For 6 crystals of space group C2/m, lattice parameter c, formation energy, bulk modulus and shear modulus were calculated with rev-vdW-DF2 using CP2K. The results are given below.

```
crystal    c (Å)  formation energy (eV/atom)  bulk modulus (GPa)  shear modulus (GPa)
PtReS4    6.3123                       -0.40                  58                 35.9
PtMoSe4   6.5489                       -0.25                  48                 26.2
PtSnSe3S  6.5694                       -0.39                  39                 23.9
GeSeS     6.1629                       -0.23                  37                 19.9
TiSnSe4   6.7234                       -0.67                  35                 15.9
InSe      4.6550                       -0.49                  25                 14.4
```

- The highest shear modulus in the table belongs to PtReS4 (35.9 GPa), the lowest to InSe (14.4 GPa).
- Sorted by bulk modulus, the crystals appear in exactly the same order as sorted by shear modulus.
- Splitting the table into the 3 crystals that contain platinum and the remainder gives mean shear moduli of 28.7 GPa and 16.7 GPa, respectively.